The calculations used LDA (VWN) as implemented in FLEUR. They were carried out for 14 crystals that contain boron. The table gives the resulting maximum atomic spin moments. Before these calculations, all structures were relaxed with PBEsol. The column of mean atomic mass was not calculated. It is derived from each formula.

| crystal | structure | mean atomic mass (u) | max. spin moment of an atom (μB) |
|---|---|---|---|
| Y3Ni13B2 | P6/mmm | 58.4 | 0.0 |
| CrB2 | P6/mmm | 24.5 | 0.3 |
| Fe2MoB4 | Immm | 35.8 | 0.7 |
| Fe2CoMo3B3 | Amm2 | 54.5 | 1.0 |
| FeMoB | P-62m | 54.2 | 1.0 |
| FeB | Pnma | 33.3 | 1.1 |
| FeNiB | Fmmm | 41.8 | 1.2 |
| Mn2GeB | Pmn2_1 | 48.3 | 1.6 |
| FeCoB | Fmmm | 41.9 | 1.6 |
| FeNiB | Ima2 | 41.8 | 1.7 |
| MnB | Pnma | 32.9 | 1.7 |
| TaMnB4 | Pmmm | 46.5 | 1.8 |
| NbMnB4 | Pmmm | 31.8 | 1.8 |
| Mn2GaB | Pmn2_1 | 47.6 | 2.0 |

The mean atomic mass and the maximum atomic spin moment show no clear relation in this table. Sorted by maximum atomic spin moment, the table starts with Y3Ni13B2 at 0.0 μB. It ends with Mn2GaB at 2.0 μB. The 5 crystals that contain manganese have a mean maximum atomic spin moment of 1.8 μB. The others have a mean of 1.0 μB.